### Debye temperature, Poisson's ratio and shear modulus: values for crystals that contain boron

For each of 10 crystals that contain boron, the table records the Debye temperature, Poisson's ratio and shear modulus as calculated with r2SCAN in the unnamed code.

| crystal | elastic Debye temperature (K) | Poisson's ratio | shear modulus (GPa) |
|---|---|---|---|
| TaV2B6 (R-3m) | 895 | 0.1873 | 235.8 |
| Ta2VB6 (R-3m) | 753 | 0.2053 | 224.1 |
| ThMoB4 (Cmmm) | 673 | 0.1663 | 193.0 |
| BaB6 (Pm-3m) | 831 | 0.1452 | 138.8 |
| NiB (Cmcm) | 684 | 0.3079 | 122.2 |
| GaBP2 (P3m1) | 623 | 0.2001 | 84.8 |
| AlB2SbAsP (Cm) | 528 | 0.2013 | 76.0 |
| AlB2SbAs2 (P3m1) | 481 | 0.2000 | 72.1 |
| GaAg2BTe4 (I-4) | 203 | 0.3284 | 20.6 |
| GaAg2BTeSe3 (P1) | 207 | 0.3372 | 18.4 |

At one end of the range stands TaV2B6, with a shear modulus of 235.8 GPa. At the other stands GaAg2BTeSe3, with 18.4 GPa. As a rule, though not without exceptions, the crystals whose shear modulus is higher also have the higher Debye temperature. The tendency does not hold for Ta2VB6 and BaB6. With a shear modulus of 224.1 GPa, Ta2VB6 exceeds BaB6 (138.8 GPa), while its Debye temperature of 753 K is lower than the 831 K of BaB6. Among the entries, 3 crystals contain gallium. Their mean shear modulus is 41.3 GPa, while that of the others is 151.7 GPa.

These calculations say nothing about whether each crystal can be prepared, and some of them exist only on paper.